**Notes on electron affinity, mean nearest-neighbour distance and surface energy in films that contain nitrogen**

Table of electron affinity, mean nearest-neighbour distance and surface energy, calculated with PBEsol in VASP, covering 10 films that contain nitrogen.

```
crystal         crystal structure    film  electron affinity (eV)  mean nearest-neighbour distance (Å)  surface energy (J/m²)
YSc2InN4(100)              I4/mmm   7.0 Å                    2.82                               2.2504                  1.081
Al3AsPN(010)                 Imm2   3.7 Å                    3.84                               2.0884                  0.747
Sb3N5(001)                   Cmcm  10.4 Å                    5.53                               2.0361                  1.677
ScAlN2(010)                  C2/m   7.6 Å                    3.19                               2.0154                  2.940
CaGeN2(110)                 I-42d   3.8 Å                    2.75                               1.9102                  1.406
GaN(110)              zinc blende   9.6 Å                    4.24                               1.9031                  1.947
AlN(10-10)               P6_3/mmc  11.4 Å                    2.84                               1.8902                  1.990
ScAl3N4(010)                   Cm   4.8 Å                    2.90                               1.8541                  2.006
Al2GaN3(11-20)               P3m1   6.2 Å                    3.63                               1.8358                  2.241
ZnSiN2(100)                Pna2_1  10.5 Å                    3.56                               1.7644                  2.086
```

The largest electron affinity in the table is that of Sb3N5(001) (5.53 eV), the smallest that of CaGeN2(110) (2.75 eV). The electron affinity does not follow the surface energy in any obvious way across these crystals.